Calculated values only: effective hole masses of 9 crystals that contain indium, obtained with FLEUR at the WC level. Before these calculations, all structures had been relaxed using PBE. The column for mean atomic mass is taken from the formula of each crystal.

| crystal | structure | hole mass (mₑ) | mean atomic mass (u) |
|---|---|---|---|
| AlGaIn2O6 | P-6m2 | 1.89 | 42.23 |
| YScAlInN4 | Pmm2 | 0.62 | 41.46 |
| InP | zinc blende | 0.07 | 72.90 |
| ScAlIn2N4 | P2/m | 0.46 | 44.70 |
| GaInO3 | P6_3/mmc | 1.53 | 46.51 |
| ScInN2 | R-3m | 0.41 | 46.95 |
| ZnGaInTe4 | I-4 | 0.18 | 108.62 |
| AlInO3 | R3c | 2.64 | 37.96 |
| ScInO3 | R3c | 1.75 | 41.55 |

- Of all entries, AlInO3 has the largest effective hole mass (2.64 mₑ) and InP the smallest (0.07 mₑ).
- Sorting by mean atomic mass puts the crystals roughly, but not strictly, in order of falling effective hole mass.
- Compare AlGaIn2O6 with YScAlInN4. The mean atomic mass of AlGaIn2O6 is 42.23 u, that of YScAlInN4 41.46 u, and yet the effective hole mass of AlGaIn2O6 (1.89 mₑ) is larger than that of YScAlInN4 (0.62 mₑ).
- Averaged over the 4 crystals that contain oxygen, the effective hole mass is 1.95 mₑ, against 0.35 mₑ for the rest.
- Compare GaInO3 and ScInN2. Their mean atomic masses almost match (46.51 u, 46.95 u), while their effective hole masses differ clearly (1.53 mₑ, 0.41 mₑ).